The table lists band gaps for 6 crystals that contain antimony, calculated with LDA in Elk. All calculations used structures relaxed earlier with PBE. The mean atomic mass column comes from the formula alone.

\begin{tabular}{lrrr}
\hline
crystal & structure & band gap (eV) & mean atomic mass (u) \\
\hline
CuSbTeSe & P3m1 & 0.000 & 98.0 \\
Ga2InSbAs2 & P3m1 & 0.000 & 87.6 \\
CaMn2Sb2 & P-3m1 & 0.000 & 78.7 \\
GaAlSb2 & P-4m2 & 0.168 & 85.1 \\
B2SbAs & P3m1 & 0.578 & 54.6 \\
Na2NbSbO6 & Fm-3m & 2.420 & 35.7 \\
\hline
\end{tabular}

As the mean atomic mass rises, the band gap mostly falls. The trend does not hold for GaAlSb2 and CaMn2Sb2. GaAlSb2 has the higher mean atomic mass, 85.1 u against 78.7 u, but its band gap is larger, 0.168 eV against 0.000 eV.

The calculations leave open whether every crystal here can be made. Some exist only on paper.